**Table of point defects in crystals that contain chlorine with computed gap between filled and empty levels and distance to the site's neighbours**

For 13 point defects in crystals that contain chlorine, we calculated gap between filled and empty levels and distance to the site's neighbours with r2SCAN as implemented in VASP, and the results are collected below.

```
crystal     crystal structure                             defect  gap between filled and empty levels (eV)  mean distance to neighbours (Å)
YCl                         –   I-doped, sheet, cell of 36 atoms                                       0.0                            3.136
Rb2PbCl6                Fm-3m         Zr-doped, cell of 36 atoms                                       1.8                            2.472
AgCl                rock salt                             25% Mg                                       0.0                            2.795
K2PdCl4                P4/mmm         Sr-doped, cell of 28 atoms                                       0.0                            3.046
Rb2PdCl6                Fm-3m          K-doped, cell of 36 atoms                                       1.4                            3.483
Cs2NaLaCl6              Fm-3m          K-doped, cell of 40 atoms                                       5.3                            2.848
Rb2ZnNiCl6              P-3m1         Cs-doped, cell of 30 atoms                                       2.5                            3.625
MgZn3Cl8                   P1         Br-doped, cell of 24 atoms                                       4.7                            2.408
KCl                 rock salt                            6.25% O                                       0.0                            2.973
CaClF                  P4/nmm         Cs-doped, cell of 24 atoms                                       0.0                            2.838
Cs3Sb2Cl9                P321         Te-doped, cell of 28 atoms                                       0.0                            2.868
InCl3                       –  Zn-doped, sheet, cell of 32 atoms                                       0.0                            2.435
CaCl2                    Pnnm                           12.5% Sb                                       1.5                            2.900
```

- For these crystals, the distance to the site's neighbours does not follow the gap between filled and empty levels in any consistent way.
- A mean distance to the site's neighbours of 3.193 Å holds for the 3 crystals that contain rubidium, while the rest average 2.825 Å.
- Of all entries, Cs-doped Rb2ZnNiCl6 has the largest distance to the site's neighbours, at 3.625 Å, and Br-doped MgZn3Cl8 the smallest, at 2.408 Å.